The table holds calculated density and minimum optical phonon frequency of 10 crystals that contain scandium. Method: r2SCAN. Program: VASP 6.6.1.

| crystal | density (g/cm³) | min. optical phonon at Γ (cm⁻¹) |
|---|---|---|
| Sc2BC2 (I4/mmm) | 3.478 | 212.44 |
| YScAl2O6 (P-3m1) | 4.264 | 127.17 |
| Sc3GaO (Pm-3m) | 4.459 | 148.50 |
| YScN2 (P-3m1) | 5.149 | 91.02 |
| ScNi2Si2 (I4/mmm) | 5.282 | 173.68 |
| ScInSn (half-Heusler) | 5.675 | 95.59 |
| Sc3PbB (Pm-3m) | 5.727 | 108.42 |
| YScIn2N4 (P2/m) | 6.770 | 112.06 |
| ScNi2Ge2 (I4/mmm) | 6.867 | 102.75 |
| ScNiBi (half-Heusler) | 8.645 | 177.26 |

The minimum optical phonon frequency varies without clear relation to the density.